Here, 11 oxygen vacancies are listed with their maximum shift of a host atom, defect formation energy and outward shift of the neighbours. Each value was computed with r2SCAN+D3(BJ) in the unnamed code.

| crystal | crystal structure | defect | max. shift of a host atom (Å) | defect formation energy (eV) | mean outward shift of neighbours (Å) |
|---|---|---|---|---|---|
| SnO | P4/nmm | O vacancy, +1.2% biaxial strain in the (001) plane, cell of 31 atoms | 0.047 | 1.545 | −0.026 |
| ZnCuO2 | P3m1 | O vacancy (site 1 of 6), cell of 47 atoms | 0.421 | 1.876 | 0.363 |
| Cu2O | Pn-3m | O vacancy, cell of 23 atoms | 0.329 | 2.435 | −0.329 |
| CdSn5O6 | Pmm2 | O vacancy (site 4 of 4), cell of 23 atoms | 0.541 | 3.577 | −0.119 |
| Ba2TiSnO6 | Fm-3m | O vacancy, cell of 29 atoms | 0.253 | 4.315 | 0.018 |
| NaLiNb2O6 | R3 | O vacancy (3-fold site), cell of 39 atoms | 0.181 | 6.400 | 0.093 |
| MgSnO2 | Pm | O vacancy (site 4 of 6), cell of 23 atoms | 0.046 | 6.500 | 0.014 |
| BaY2O4 | spinel | O vacancy, cell of 27 atoms | 0.105 | 6.766 | 0.081 |
| La5YO9 | Cm | O vacancy (site 4 of 9), cell of 44 atoms | 0.134 | 6.926 | 0.082 |
| Mg2SiO4 | spinel | O vacancy, cell of 55 atoms | 0.098 | 6.981 | −0.098 |
| Y2O3 | Ia-3 | O vacancy, cell of 39 atoms | 0.076 | 7.121 | 0.049 |

Among these crystals, the outward shift of the neighbours is largest for the O vacancy in ZnCuO2, with 0.363 Å. It is smallest for the O vacancy in Cu2O, with −0.329 Å. Knowing the outward shift of the neighbours of a crystal in this table does not help much to guess its defect formation energy.